# Table of formation energy, density and volume per atom for crystals that contain molybdenum

The data set covers 8 crystals that contain molybdenum. Their formation energy, density and volume per atom are computed values, from BEEF-vdW calculations run in VASP 6.6.1. The column giving mean atomic mass is obtained from each formula and is not an outcome of the calculations.

```
crystal      structure  mean atomic mass (u)  formation energy (eV/atom)  density (g/cm³)  volume per atom (Å³)
TiMoSi4           F222                 42.69                      −0.484             5.15                 13.77
MoN             P6_3mc                 54.98                      −0.344             8.94                 10.21
Ni4WMo3S16          C2                 50.81                      −0.345             4.97                 16.96
VMoSi4            Cmme                 43.21                      −0.435             5.45                 13.15
NiPtMo2           Pmm2                111.42                      −0.136            12.72                 14.54
VMoSiGe3            Cm                 65.48                      −0.150             7.42                 14.65
TaMo2Te4Se2       P3m1                115.69                      −0.408             7.26                 26.46
Ni4WMo3Se16         C2                 82.08                      −0.194             6.83                 19.97
```

Sorting the table by formation energy shows that the density is mostly higher where the formation energy is higher, though not in every case. The trend does not hold for Ni4WMo3S16 and VMoSi4. Although Ni4WMo3S16 has the higher formation energy of the two (−0.345 eV/atom versus −0.435 eV/atom), its density of 4.97 g/cm³ is lower than that of VMoSi4 (5.45 g/cm³). For MoN and Ni4WMo3S16, the formation energy is much the same, −0.344 eV/atom as against −0.345 eV/atom. The density is not: 8.94 g/cm³ for MoN and 4.97 g/cm³ for Ni4WMo3S16.